Listed: maximum shift of a host atom, defect formation energy and outward shift of the neighbours of 8 silicon vacancies, computed with PBE in GPAW.

```
crystal	crystal structure	defect	max. shift of a host atom (Å)	defect formation energy (eV)	mean outward shift of neighbours (Å)
Si9Ge5	C2	Si vacancy (site 2 of 5), cell of 27 atoms	0.28	3.212	-0.24
SiGe3	P-4m2	Si vacancy, cell of 31 atoms	0.22	2.654	-0.21
Si2Ge3Sn	P3m1	Si vacancy (site 2 of 2), cell of 23 atoms	0.39	2.044	-0.19
Si9Sn	Cm	Si vacancy (site 8 of 9), cell of 29 atoms	0.19	3.601	-0.13
SiAs2	Pa-3	Si vacancy, cell of 23 atoms	0.12	1.584	-0.11
TiTaSi4	P2_1/m	Si vacancy (site 4 of 4), cell of 23 atoms	0.14	0.376	-0.03
Ge2SiN4	I-42d	Si vacancy, cell of 27 atoms	0.13	9.966	0.07
Si7Ge2C3	Cm	Si vacancy (site 7 of 7), cell of 35 atoms	0.40	2.990	0.34
```

The maximum shift of a host atom ranges from 0.12 Å for the Si vacancy in SiAs2 to 0.40 Å for the Si vacancy in Si7Ge2C3. In this table, the maximum shift of a host atom does not follow the outward shift of the neighbours in any clear way. The mean maximum shift of a host atom is 0.28 Å for the 5 crystals that contain germanium and 0.15 Å for all others.

Neutral defects are considered. Energies are given for atoms exchanged with the pure elements.